Volume per atom and maximum zone-centre phonon frequency without LO shift for a set of crystals of space group Imm2

The table lists volume per atom and maximum zone-centre phonon frequency without LO shift for 12 crystals of space group Imm2, calculated with GFN1-xTB in tblite. Unlike the other columns, the mean atomic mass does not come from the calculations but from the formula.

```
crystal     mean atomic mass (u)  volume per atom (Å³)  max. phonon at Γ, no LO shift (cm⁻¹)
AlB3PN3                    16.55                11.126                               1148.24
Al7As2P3N2                 32.83                18.471                                438.23
Al4GaP5                    33.25                21.630                                399.91
Al5AsP4                    33.37                21.455                                410.48
Si4Ge3C3                   36.63                16.148                                628.27
AlGa2AsP2                  50.55                22.353                                387.57
Si4GeSn                    50.61                23.853                                458.75
Ga5AsP4                    54.74                22.762                                337.98
Al2GaAs3                   58.08                22.437                                332.17
Ga2InAsP2                  65.19                23.739                                343.73
GaIn4AsP4                  72.78                25.758                                356.42
W3MoSe2S6                  83.15                17.571                                428.95
```

The largest volume per atom in the table belongs to GaIn4AsP4 (25.758 Å³), the smallest to AlB3PN3 (11.126 Å³). Crystals with a larger volume per atom tend to have a lower maximum zone-centre phonon frequency without LO shift. The tendency does not hold for Si4GeSn compared with Al4GaP5. With volume per atom values of 23.853 Å³ and 21.630 Å³, their maximum zone-centre phonon frequencies without LO shift are 458.75 cm⁻¹ and 399.91 cm⁻¹, so the maximum zone-centre phonon frequency without LO shift of Si4GeSn is higher. The mean volume per atom is 23.113 Å³ among the 6 crystals that contain gallium and 18.104 Å³ among the rest.